Listed below are the effective electron mass, shear modulus and elastic constant C44 of 8 crystals of four elements, as calculated with LDA in CP2K.

\begin{tabular}{lrrrr}
\hline
crystal & structure & electron mass (mₑ) & shear modulus (GPa) & C44 (GPa) \\
\hline
CdPbSeS & R3m & 0.245 & 21.9 & 20 \\
AsPTe2Se & R3m & 0.082 & 28.1 & 21 \\
AlGaAg2Se4 & I-4 & 0.075 & 20.3 & 26 \\
AlGaAg2S4 & I-4 & 0.167 & 22.6 & 27 \\
GaCd2AgS4 & I-42m & 0.105 & 20.4 & 28 \\
Al2GaIn3P6 & P3m1 & 0.125 & 40.7 & 36 \\
Ga4Sb2AsP & I-4 & 0.033 & 41.8 & 53 \\
ZnGa2SiAs4 & I-42m & 0.052 & 46.7 & 60 \\
\hline
\end{tabular}

In most cases, the elastic constant C44 is higher where the shear modulus is higher. Counter to the trend, AsPTe2Se shows an elastic constant C44 of 21 GPa, which is lower than the 28 GPa found for GaCd2AgS4, even though AsPTe2Se has the higher shear modulus (28.1 GPa against 20.4 GPa). Values of the elastic constant C44 range from 20 GPa for CdPbSeS to 60 GPa for ZnGa2SiAs4.